Films that contain strontium: minimum direct gap and electron affinity

For 6 films that contain strontium, we calculated the minimum direct gap and electron affinity with rSCAN in VASP, and the results are collected in the table below. Each structure had been relaxed with r2SCAN before the present calculations.

```
crystal	crystal structure	film	minimum direct gap (eV)	electron affinity (eV)
SrCaPCl(110)	P4/mmm	12.1 Å	1.03	2.537
SrAgSF(100)	P4/nmm	8.1 Å	1.25	2.786
Sr3P4(010)	Fdd2	4.3 Å	1.57	1.786
SrSnS2(010)	P2_1/c	17.5 Å	1.94	2.253
SrH2(001)	Pnma	7.2 Å	3.51	1.231
SrF2(111)	fluorite	16.6 Å	7.29	0.959
```

Of all entries, SrF2(111) has the largest minimum direct gap (7.29 eV) and SrCaPCl(110) the smallest (1.03 eV). There is a clear tendency for the electron affinity to be smaller in crystals whose minimum direct gap is larger. For SrAgSF(100) and SrCaPCl(110), the trend does not hold: the minimum direct gap is 1.25 eV for SrAgSF(100) and 1.03 eV for SrCaPCl(110), whereas the electron affinity is 2.786 eV and 2.537 eV, respectively, so the electron affinity of SrAgSF(100) is larger.